Calculations with LDA in CP2K supplied the elastic constant C11 and volume per atom of the 7 crystals that contain selenium shown in the table.

```
crystal     structure  C11 (GPa)  volume per atom (Å³)
Ag2HgSnSe4      I-42m      69.59                 26.62
Bi2Te2Se          R3m      87.10                 30.97
Ga2TeSe           R3m      89.40                 26.33
Y2Se3            R-3m      94.85                 26.46
SbAsTeSe2         R3m     105.66                 25.18
Sn4Se3S5         P3m1     128.99                 22.76
MoTeSe            R3m     163.70                 22.01
```

The elastic constant C11 ranges from 69.59 GPa for Ag2HgSnSe4 to 163.70 GPa for MoTeSe. On the whole, the volume per atom falls as the elastic constant C11 rises, though the trend admits exceptions. One departure from the trend concerns Bi2Te2Se and Ag2HgSnSe4. The elastic constant C11 is 87.10 GPa for Bi2Te2Se and 69.59 GPa for Ag2HgSnSe4, while the volume per atom is 30.97 Å³ and 26.62 Å³ respectively, so the volume per atom of Bi2Te2Se is larger.

Volumes calculated with LDA tend to fall below measured values by a small amount, so the resulting densities are slightly high.